**Crystals of space group P-3m1 that contain tin compared by densities of states near the Fermi level**

The 17 crystals of space group P-3m1 that contain tin in this table are compared by densities of states near the Fermi level. The calculations used r2SCAN and were run in VASP 6.6.1. All calculations used structures previously relaxed with PBEsol. The mean atomic mass follows from the formula of each crystal and therefore does not depend on the calculations.

\begin{tabular}{lrr}
\hline
crystal & mean atomic mass (u) & DOS within 0.2 eV of the Fermi level (states/eV per atom) \\
\hline
AgAuPd2Sn2 & 125.9 & 0.251 \\
Si2Sn & 58.3 & 0.275 \\
InAuSn2 & 137.3 & 0.325 \\
CdCu2SnO4 & 52.8 & 0.329 \\
Cs2SiSnO4 & 59.6 & 0.334 \\
LiAuSn2 & 110.3 & 0.334 \\
NiCu2PdSn4 & 95.9 & 0.346 \\
AlAuSn2 & 115.3 & 0.355 \\
ZnNiSn2 & 90.4 & 0.363 \\
NiAg2PdSn4 & 107.0 & 0.368 \\
NiAu2PdSn4 & 129.2 & 0.383 \\
In2NiPdSn4 & 108.7 & 0.391 \\
CoAuSn2 & 123.3 & 0.505 \\
CoPdSn2 & 100.7 & 0.524 \\
Co2NiPdSn4 & 94.7 & 0.551 \\
CoCuSn2 & 90.0 & 0.578 \\
CoAgSn2 & 101.1 & 0.590 \\
\hline
\end{tabular}

Sorted by density of states near the Fermi level, the crystals show no systematic order in mean atomic mass. Of the crystals listed, CoAgSn2 has the highest density of states near the Fermi level, 0.590 states/eV per atom, and AgAuPd2Sn2 has the lowest, 0.251 states/eV per atom.